### Elastic constant C44, maximum zone-centre phonon frequency without LO shift and Young's modulus of crystals of space group P4/mmm that contain phosphorus

The table lists elastic constant C44, maximum zone-centre phonon frequency without LO shift and Young's modulus for 19 crystals of space group P4/mmm that contain phosphorus. All values were calculated with PET-OMat-S in UPET 0.3.1.

```
crystal,C44 (GPa),"max. phonon at Γ, no LO shift (cm⁻¹)",Young's modulus (GPa)
TaNbP2,42.3,338.7,192.63
TaVP2,31.4,344.7,155.18
Mg6SbPN2,66.1,541.3,141.33
La2PN,40.7,261.7,128.87
Ca6AsPN2,48.7,489.4,124.20
Ca6SbPN2,47.9,471.6,118.62
CsBe4P3,29.6,581.5,91.83
Mg6Zn2PN,16.6,650.0,63.86
NaLaPI,13.3,191.4,58.73
Li2AlPTe,19.1,439.9,56.07
Na2PbPN,25.8,431.1,55.15
Ca2SnPCl3,10.6,233.8,47.91
Li2GaPTe,16.6,404.0,43.46
Ca2SnPI3,10.5,186.4,42.61
Li2InPTe,14.2,432.4,41.57
MgCuPI,22.2,275.2,39.70
Mg4PbAs2P2,4.1,374.7,39.50
Li5InP,15.9,450.9,36.20
Li5MgP,8.4,427.3,30.46
```

Mg6SbPN2 has the highest elastic constant C44 in the table: 66.1 GPa. Mg4PbAs2P2 has the lowest: 4.1 GPa. The Young's modulus and the elastic constant C44 tend to rise together. Crystals with a higher Young's modulus mostly have a higher elastic constant C44. The trend fails for NaLaPI and MgCuPI. By Young's modulus, NaLaPI is ahead: 58.73 GPa against 39.70 GPa. By elastic constant C44, the result is lower for NaLaPI: 13.3 GPa against 22.2 GPa. Split the table by whether the crystals contain nitrogen. The 6 that do average 41.0 GPa in elastic constant C44. The rest average 18.3 GPa.